## On the minimum direct gap, surface energy and electron affinity of films with (100) faces

The table below lists the minimum direct gap, surface energy and electron affinity of 14 films with (100) faces, which I calculated with PBE in Quantum ESPRESSO.

```
crystal          crystal structure    film  minimum direct gap (eV)  surface energy (J/m²)  electron affinity (eV)
AlInO3(100)                   C2/m  19.2 Å                     2.45                  0.385                   4.220
SiGeO4(100)                   Cmmm  15.3 Å                     2.54                  1.004                   5.389
HgWTeO6(100)               P-42_1m   5.3 Å                     3.01                  0.205                   4.342
PbSbBrO2(100)                 I4mm   5.9 Å                     1.33                  0.394                   4.108
ZnO(100)                  P4_2/mnm  11.2 Å                     1.02                  0.558                   4.676
Al4GaAs2P3(100)               Imm2   4.0 Å                     2.13                  0.624                   3.681
Sn2SeS(100)                 Pmn2_1   8.2 Å                     1.04                  0.303                   4.109
CsClO3(100)                 Pmn2_1  13.1 Å                     5.28                  0.122                   1.064
KMgAs(100)                  P4/nmm   9.2 Å                     0.93                  0.494                   2.593
Cd2SnF6(100)                I4/mmm   5.9 Å                     2.25                  0.354                   4.116
CaPbB4C4(100)                 I422  10.8 Å                     0.98                  1.875                   4.030
ZnHg4Te5(100)                I-4m2   7.0 Å                     0.77                  0.145                   4.195
SrI2(100)                     Pnma  12.6 Å                     3.88                  0.066                   2.436
YAlGaN3(100)                  P2_1   5.1 Å                     1.54                  1.504                   1.942
```

At one end of the range in electron affinity stands SiGeO4(100) with 5.389 eV, at the other CsClO3(100) with 1.064 eV. In this set, the electron affinity and the minimum direct gap appear to vary independently of each other.